All of the numbers in the following table come from calculations with r2SCAN, run in VASP. They give the volume per atom, density of states near the Fermi level and net spin moment per atom of 9 crystals of space group Pm-3m.

<table>
<tr><th>crystal</th><th>volume per atom (Å³)</th><th>DOS within 0.2 eV of the Fermi level (states/eV per atom)</th><th>net moment per atom (μB)</th></tr>
<tr><td>Ti3CrN4</td><td>9.407</td><td>0.4</td><td>0.324</td></tr>
<tr><td>Ti3VN4</td><td>9.426</td><td>0.5</td><td>0.211</td></tr>
<tr><td>EuB6</td><td>10.219</td><td>0.6</td><td>0.976</td></tr>
<tr><td>Mn3PdN</td><td>12.802</td><td>0.6</td><td>2.277</td></tr>
<tr><td>CeB6</td><td>9.973</td><td>0.7</td><td>0.146</td></tr>
<tr><td>AlFe3C</td><td>10.916</td><td>0.8</td><td>1.157</td></tr>
<tr><td>PrB6</td><td>10.147</td><td>0.8</td><td>0.346</td></tr>
<tr><td>Co4N</td><td>10.197</td><td>1.0</td><td>1.347</td></tr>
<tr><td>Ni4N</td><td>10.101</td><td>1.4</td><td>0.390</td></tr>
</table>

Reading down the column, we find that the net spin moment per atom is largest for Mn3PdN, at 2.277 μB, and smallest for CeB6, at 0.146 μB. The volume per atom and the net spin moment per atom generally go up together here: where the volume per atom is larger, the net spin moment per atom is usually larger too. Not every pair follows the trend, however. CeB6 has a larger volume per atom than Ti3CrN4, with 9.973 Å³ compared with 9.407 Å³, but its net spin moment per atom of 0.146 μB is smaller than the 0.324 μB of Ti3CrN4. Looking only at the volume per atom, we could hardly tell Co4N (10.197 Å³) from Ni4N (10.101 Å³). Their net spin moment per atom, on the other hand, is clearly different, with 1.347 μB and 0.390 μB.